# Substitution energy and change in volume per atom in a set of point defects in crystals that contain germanium

I used GPAW with PBEsol to calculate the substitution energy and change in volume per atom of 14 point defects in crystals that contain germanium, and the table lists the results.

| crystal | crystal structure | defect | substitution energy (eV) | change in volume (%) |
|---|---|---|---|---|
| Co4Si3Ge | R3 | Al-doped, cell of 32 atoms | 2.2 | 2.179 |
| Si5Ge | C2/m | Bi-doped, cell of 36 atoms | 1.3 | 1.625 |
| BeGeP2 | I-42d | Li-doped, cell of 32 atoms | 1.2 | 1.458 |
| V3Ge | Pm-3n | Al-doped, cell of 32 atoms | 1.1 | 0.380 |
| Ge5Sn3 | P3m1 | Tl-doped, cell of 32 atoms | 0.8 | 0.064 |
| SiGe3 | P6_3mc | B-doped, −1.6% biaxial strain in the (0001) plane, cell of 32 atoms | 0.6 | −1.128 |
| Si3Ge2Sn | P3m1 | Sb-doped, cell of 24 atoms | 0.4 | −0.155 |
| SiGe | P-3m1 | Ga-doped, −1.2% biaxial strain in the (0001) plane, cell of 32 atoms | 0.4 | 0.543 |
| Ge3SnSe8 | P-4 | In-doped, cell of 24 atoms | 0.3 | −1.583 |
| Ge4Sn | R3m | As-doped, cell of 30 atoms | 0.3 | −0.660 |
| Si3Ge | Fmm2 | As-doped, cell of 32 atoms | 0.3 | 0.051 |
| Ge7Sn | P3m1 | Al-doped, cell of 32 atoms | −0.1 | −1.575 |
| GeTe | R3m | Ga-doped, cell of 32 atoms | −0.1 | −0.695 |
| Li2ZnGe | F-43m | Cu-doped, cell of 32 atoms | −0.4 | −1.328 |

A larger change in volume per atom usually goes together with a higher substitution energy in this table. As-doped Si3Ge does not fit this tendency: its change in volume per atom is larger than that of B-doped SiGe3 (0.051 % against −1.128 %), yet its substitution energy is lower (0.3 eV against 0.6 eV). The change in volume per atom is largest for Al-doped Co4Si3Ge and smallest for In-doped Ge3SnSe8, with values of 2.179 % and −1.583 %. The energies listed are those of neutral defects, where atoms are exchanged with the pure elements.